For 12 films that contain oxygen, the mean nearest-neighbour distance and net spin moment per atom were calculated with PBEsol in the unnamed plane-wave code and collected in the table below.

```
crystal            crystal structure                     film  mean nearest-neighbour distance (Å)  net moment per atom (μB)
SmClO(100)                    P4/nmm                    3.9 Å                                 2.40                      1.67
La2Co2Se2O3(100)              I4/mmm                    6.0 Å                                 2.19                      0.44
HfVO4(001)                      P2_1                    9.9 Å                                 1.95                      0.17
GdGaO3(001)                     C2/m                   11.6 Å                                 1.94                      1.40
Ti2Ru2SO7(010)                     –   13 Å, S at the surface                                 1.93                      0.09
TiRuO4(010)                        –   13 Å, O at the surface                                 1.90                      0.11
Ba2CuP2Se2O6(001)                  –  13 Å, Se at the surface                                 1.85                      0.08
TiVO4(010)                        Pc                   13.7 Å                                 1.84                      0.17
TaCrO4(100)                   Pmn2_1                    6.1 Å                                 1.82                      0.50
VO2(101)                    P4_2/mnm                   11.9 Å                                 1.80                      0.33
NiMoO4(110)                     Cmcm                    9.4 Å                                 1.78                      0.33
MgVO3(110)                      Cmcm                    4.7 Å                                 1.73                      0.20
```

At the two ends of the range of mean nearest-neighbour distance stood SmClO(100) with 2.40 Å and MgVO3(110) with 1.73 Å. Across these crystals, the mean nearest-neighbour distance and the net spin moment per atom varied without any clear relation to each other. With almost equal mean nearest-neighbour distances, 1.94 Å for GdGaO3(001) and 1.93 Å for Ti2Ru2SO7(010), the two crystals still differed clearly in net spin moment per atom: 1.40 μB against 0.09 μB.